For 9 point defects in crystals that contain gallium, the table gives the distance to the site's neighbours and change in volume per atom as calculated with PBE+D4 in CP2K 2026.2.

```
crystal      crystal structure                      defect  mean distance to neighbours (Å)  change in volume (%)
InGaZnO4                   R3m                       25% N                           2.1888                  1.44
Ga2InP3                     Cm                    12.5% Zn                           2.3632                 -0.47
Ga2InAsP2                 P3m1   S-doped, cell of 24 atoms                           2.5021                  1.31
Ga2In2SbAs3                 Pm  Zn-doped, cell of 32 atoms                           2.5157                 -1.87
AlGaInSb3                 P3m1   S-doped, cell of 24 atoms                           2.5310                 -1.63
LiGaAu            half-Heusler                      25% Cu                           2.5998                 -1.27
GaAlSb2                   P3m1                    16.7% Si                           2.6087                  0.09
LiGaS2                     R3m                      25% Br                           2.7602                 13.23
GaIn3Se4                  P3m1  Te-doped, cell of 32 atoms                           2.8095                  1.40
```

LiGaS2 with 25% Br has the largest change in volume per atom in the table, 13.23 %, and Zn-doped Ga2In2SbAs3 the smallest change in volume per atom, -1.87 %. In this table, change in volume per atom and distance to the site's neighbours show no clear relation. Averaged over the 6 crystals that contain indium, the change in volume per atom is 0.03 %. For the others it is 4.02 %.